# Crystals of space group R3m: mean nearest-neighbour distance, Poisson's ratio, maximum zone-centre phonon frequency without LO shift and elastic constant C12

Listed below are 10 crystals of space group R3m together with their mean nearest-neighbour distance, Poisson's ratio, maximum zone-centre phonon frequency without LO shift and elastic constant C12, as calculated in UPET at the PET-OMat-S level.

```
crystal      mean nearest-neighbour distance (Å)  Poisson's ratio  max. phonon at Γ, no LO shift (cm⁻¹)  C12 (GPa)
LiSnTeSe                                   2.870             0.26                                 231.7         28
MgIn3Pt2                                   2.759             0.39                                 210.1         71
CaMnSeS                                    2.727             0.30                                 236.7         46
Al2Ga2InSb5                                2.709             0.26                                 310.0         26
GeS                                        2.548             0.25                                 220.3         25
Al4HgAs4Se                                 2.482             0.27                                 378.8         38
NiAgAsCl                                   2.449             0.40                                 247.2         46
HfNb4C2N3                                  2.224             0.29                                 651.7        160
Hf3V2CN4                                   2.183             0.25                                 634.4        149
ZrHfN2                                     2.122             0.32                                 508.4        129
```

Of the crystals listed, HfNb4C2N3 has the highest maximum zone-centre phonon frequency without LO shift (651.7 cm⁻¹) and MgIn3Pt2 the lowest (210.1 cm⁻¹). The mean nearest-neighbour distance and the maximum zone-centre phonon frequency without LO shift tend to move in opposite directions: a larger mean nearest-neighbour distance mostly goes with a lower maximum zone-centre phonon frequency without LO shift.

One case running against this is CaMnSeS, whose mean nearest-neighbour distance (2.727 Å) exceeds that of GeS (2.548 Å) while its maximum zone-centre phonon frequency without LO shift (236.7 cm⁻¹) is higher than that of GeS (220.3 cm⁻¹). Of the crystals in the table, 3 contain hafnium. Their maximum zone-centre phonon frequency without LO shift averages 598.2 cm⁻¹, against 262.1 cm⁻¹ for the others.